Calculated band gap, shear modulus and formation energy of crystals of space group Pm that contain tin

For 13 crystals of space group Pm that contain tin, band gap, shear modulus and formation energy were calculated with PBEsol, using the unnamed code.

```
crystal,band gap (eV),shear modulus (GPa),formation energy (eV/atom)
Si5SnC6,0.8,158.1,-0.0300
Si2GeSnO8,2.3,142.2,-2.1640
Si5GeSnC5,0.0,104.9,0.2148
Si5SnN8,2.9,87.8,-0.8901
MgGa2SnN4,0.9,76.9,-0.4476
MgGaInSnN4,0.5,66.5,-0.3177
Ge5SnN8,1.5,64.9,-0.0549
Si6SnC,0.0,61.7,0.1635
Si5Ge3SnC3,0.0,61.0,0.2666
Si5Ge6Sn,0.2,51.0,0.0438
HfGeSn2O8,1.7,44.4,-2.0916
YMgGaSnN4,0.8,44.3,-0.6678
WMoSn2O10,1.2,11.5,-1.6596
```

The shear modulus is highest for Si5SnC6, at 158.1 GPa, and lowest for WMoSn2O10, at 11.5 GPa. Sorting by the shear modulus leaves the formation energy without a clear pattern.

As usual for PBEsol, the calculated band gaps are likely smaller than measured values.